Here, 7 fluorine-doped crystals that contain oxygen are listed with their substitution energy, change in volume per atom and distance to the site's neighbours. Each value was computed with HSE06 in the unnamed plane-wave code.

| crystal | crystal structure | defect | substitution energy (eV) | change in volume (%) | mean distance to neighbours (Å) |
|---|---|---|---|---|---|
| NbO | Pm-3m | F-doped, cell of 24 atoms | 1.99 | 1.095 | 2.213 |
| InAgSe2O8 | C2/m | F-doped, cell of 48 atoms | -0.05 | -2.584 | 1.938 |
| Nb4O5 | P4_2/nmc | F-doped, cell of 36 atoms | -0.22 | 0.762 | 2.295 |
| SrTiO3 | I4/mcm | F-doped, cell of 40 atoms | -0.25 | 0.747 | 2.111 |
| SrRuTeO6 | P312 | F-doped, cell of 27 atoms | -0.46 | 1.282 | 2.198 |
| La2BiO2 | I4/mmm | F-doped, cell of 25 atoms | -0.58 | -0.995 | 2.501 |
| Ba2IrO4 | I4/mmm | F-doped, cell of 35 atoms | -2.13 | 0.970 | 2.224 |

F-doped SrRuTeO6 has a change in volume per atom of 1.282 %. This is the largest change in volume per atom in the table. F-doped InAgSe2O8 has the smallest change in volume per atom, at -2.584 %. The distance to the site's neighbours does not show a clear connection to the change in volume per atom here. Every defect in this list is neutral. Atoms are exchanged with the pure elements to form it, and the energies are given on that basis.